## Crystals that contain germanium: density and volume per atom

This table gives calculated values of the density and volume per atom for 9 crystals that contain germanium. The calculations were carried out with r2SCAN in the unnamed code. Unlike the other columns, the mean atomic mass is not calculated but is fixed by the chemical formula.

```
crystal      structure  density (g/cm³)  mean atomic mass (u)  volume per atom (Å³)
MgZnSiGeO6          R3             5.11                 28.64                   9.3
Mg2TiGeSe6          R3             4.73                 64.29                  22.6
SrGeO3          P6_3mc             5.27                 41.65                  13.1
Li3CoNi5Ge3       Imm2             7.44                 49.26                  11.0
Sc2GeTe2Se2       Imm2             5.16                 82.24                  26.5
Au8GePb3         P-4m2            14.85                189.17                  21.2
In4GeSb2S        I-42m             5.32                100.94                  31.5
Si5GeP8             Pm             2.67                 32.92                  20.5
VGaGe2          P6_3mc             6.13                 66.48                  18.0
```

A larger volume per atom usually goes together with a higher mean atomic mass in this table. The comparison of Sc2GeTe2Se2 with Au8GePb3 runs against this pattern. Although Sc2GeTe2Se2 has a larger volume per atom (26.5 Å³ versus 21.2 Å³), its mean atomic mass of 82.24 u is lower than that of Au8GePb3 (189.17 u). Among the crystals in the table, In4GeSb2S has the largest volume per atom, at 31.5 Å³, and MgZnSiGeO6 the smallest, at 9.3 Å³.